## Formation energy and volume per atom of crystals of space group P-62m

This table reports calculated formation energy and volume per atom for 15 crystals of space group P-62m. The calculations were made with PET-MAD-S 1.6 in UPET.

```
crystal     formation energy (eV/atom)  volume per atom (Å³)
NaSrSb                           -1.05                 31.70
CaHgAs                           -0.70                 23.95
LaInPt                           -1.11                 23.89
Mg2Sn                            -0.05                 22.95
ThAlRh                           -0.97                 20.65
TaAs                              0.05                 20.06
V3Ag2TeS6                        -0.86                 17.85
V3Au2TeS6                        -0.80                 17.52
V3Cu2TeS6                        -0.79                 16.76
Zr3VRu3Si2                       -0.77                 16.23
Pd2Si                            -0.69                 14.14
Ta3V7Si6                         -0.62                 13.79
ZrRuB                            -0.77                 13.31
ThNa2F6                          -3.87                 12.91
TaN                              -1.30                 11.45
```

At 31.70 Å³, the volume per atom of NaSrSb is the largest in the set. The smallest volume per atom belongs to TaN, with 11.45 Å³. In this table, the formation energy and the volume per atom show no clear relation to each other.